### A table of Young's modulus and band gap for crystals that contain arsenic

This table covers 7 crystals that contain arsenic. The Young's modulus and band gap shown for each were computed with revPBE, and the runs were done in SIESTA 5.4.2.

\begin{tabular}{lrrr}
\hline
crystal & structure & Young's modulus (GPa) & band gap (eV) \\
\hline
Al3As2P & P3m1 & 107 & 1.53 \\
AlAs & wurtzite & 97 & 1.78 \\
Al3SbAs2 & Imm2 & 89 & 1.24 \\
Al3Sb2As & Imm2 & 81 & 1.10 \\
InAs & zinc blende & 63 & 0.00 \\
CsHg4As3 & P4/mmm & 22 & 0.00 \\
K4HgAs2 & R-3m & 20 & 0.85 \\
\hline
\end{tabular}

There is a tendency for the Young's modulus and the band gap to rise together, so a higher Young's modulus usually comes with a larger band gap. One exception is InAs, with a Young's modulus of 63 GPa and a band gap of 0.00 eV, compared with K4HgAs2, with a Young's modulus of 20 GPa and a band gap of 0.85 eV. Its Young's modulus is higher, but its band gap is smaller. The mean band gap is 1.41 eV for the 4 crystals that contain aluminium and 0.28 eV for all others.